We have now completed r2SCAN+rVV10 calculations in the unnamed plane-wave code for 8 point defects in crystals that contain chromium, and the table below gives the resulting density of states near the Fermi level and substitution energy for each of them.

| crystal | crystal structure | defect | DOS within 0.4 eV of the Fermi level (states/eV per atom) | substitution energy (eV) |
|---|---|---|---|---|
| Cr3Rh | Pm-3n | Ni-doped, cell of 32 atoms | 1.32 | -0.020 |
| NbCr2 | cubic Laves | Ti-doped, cell of 24 atoms | 0.81 | -0.296 |
| Cr23C6 | Fm-3m | Mn-doped, cell of 29 atoms | 0.80 | 0.072 |
| Cr3Si | Pm-3n | Ga-doped, cell of 32 atoms | 0.64 | 1.210 |
| CrIr3 | Cu3Au type | Mo-doped, cell of 32 atoms | 0.68 | -0.350 |
| TiCr2 | cubic Laves | Mn-doped, cell of 24 atoms | 0.58 | -0.363 |
| Cr2WP3 | P-6m2 | Pb-doped, cell of 24 atoms | 0.51 | 6.075 |
| CrRh3 | Cu3Au type | Fe-doped, cell of 32 atoms | 0.97 | 0.288 |

The highest density of states near the Fermi level in the table belongs to Ni-doped Cr3Rh (1.32 states/eV per atom), and the lowest to Pb-doped Cr2WP3 (0.51 states/eV per atom). We see no clear relation between the substitution energy and the density of states near the Fermi level in this table. Each defect is treated as neutral, and its energy is calculated for atoms exchanged with the pure elements.